**Computed values of maximum zone-centre phonon frequency without LO shift and formation energy for crystals that contain tungsten**

The following table holds calculated maximum zone-centre phonon frequency without LO shift and formation energy for 21 crystals that contain tungsten. The calculations used PET-OMAD-S and were run in UPET.

```
crystal	structure	max. phonon at Γ, no LO shift (cm⁻¹)	formation energy (eV/atom)
NbW2Mo	Imm2	254	-0.043
TaW3	P2/m	206	-0.052
NbWMo2	Pm	258	-0.063
TaW2	I4/mmm	197	-0.088
NbWMo2	Heusler	237	-0.091
Pt3W2Ge	Cm	247	-0.135
NbW3CN3	Cm	739	-0.171
NbW3Si4	Pmm2	440	-0.216
TiTa2Al8W	Imm2	359	-0.224
Hf2NbWGe8	Pmmm	230	-0.303
Ta2W2Si5Ge3	Pm	356	-0.320
Ta2NbW2C5	C2/m	690	-0.328
TaW2Mo3N6	P3m1	725	-0.364
NbWSi3Ge	Amm2	356	-0.416
HfW3Si8	Cmmm	395	-0.422
WMoSi4	P2	425	-0.483
V2WMoSi8	Cmm2	425	-0.536
AlW2N3	P3m1	959	-0.590
ZrW2N3	P-3m1	615	-0.621
NbW2CN2	P-6m2	694	-0.698
TaWMoP3	P3m1	432	-0.750
```

As a tendency, the formation energy is lower in those crystals whose maximum zone-centre phonon frequency without LO shift is higher. NbW3CN3 and HfW3Si8 go against this tendency: NbW3CN3 has the higher maximum zone-centre phonon frequency without LO shift of the two (739 cm⁻¹ against 395 cm⁻¹), yet its formation energy, -0.171 eV/atom, is higher than that of HfW3Si8, -0.422 eV/atom. Likewise, NbW3Si4 has the higher maximum zone-centre phonon frequency without LO shift when compared with NbWSi3Ge (440 cm⁻¹ against 356 cm⁻¹), but the formation energy of NbW3Si4, -0.216 eV/atom, is higher than that of NbWSi3Ge, -0.416 eV/atom. Taking the 5 crystals that contain nitrogen as a group, their mean formation energy is -0.489 eV/atom, against -0.279 eV/atom for all others.